Elastic constant C33, elastic constant C44 and Young's modulus of crystals of space group P4/mmm

The table lists elastic constant C33, elastic constant C44 and Young's modulus for 9 crystals of space group P4/mmm, calculated with PET-OMat-S in UPET.

| crystal | C33 (GPa) | C44 (GPa) | Young's modulus (GPa) |
|---|---|---|---|
| CsKAu2 | 15 | 7 | 15.8 |
| Na4Ca2CS2 | 32 | 16 | 38.0 |
| SrCaS2 | 113 | 29 | 85.4 |
| Mn6AlAgC2 | 254 | 65 | 188.6 |
| MgZn2Ni | 91 | 72 | 84.7 |
| Sr2NbVO6 | 314 | 78 | 196.8 |
| Fe4CoPd5 | 222 | 97 | 191.3 |
| TaAlRu2 | 395 | 103 | 286.0 |
| CrFePt2 | 354 | 171 | 324.8 |

The highest elastic constant C44 in the table belongs to CrFePt2, at 171 GPa. At the other end is CsKAu2, with 7 GPa. Crystals with a higher elastic constant C44 mostly have a higher Young's modulus as well. Compare MgZn2Ni with SrCaS2. With 72 GPa, MgZn2Ni has a higher elastic constant C44 than SrCaS2 (29 GPa), and still its Young's modulus of 84.7 GPa is lower than that of SrCaS2, which is 85.4 GPa. Keep in mind that these calculations say nothing about whether every crystal here can actually be made. Some exist only on paper.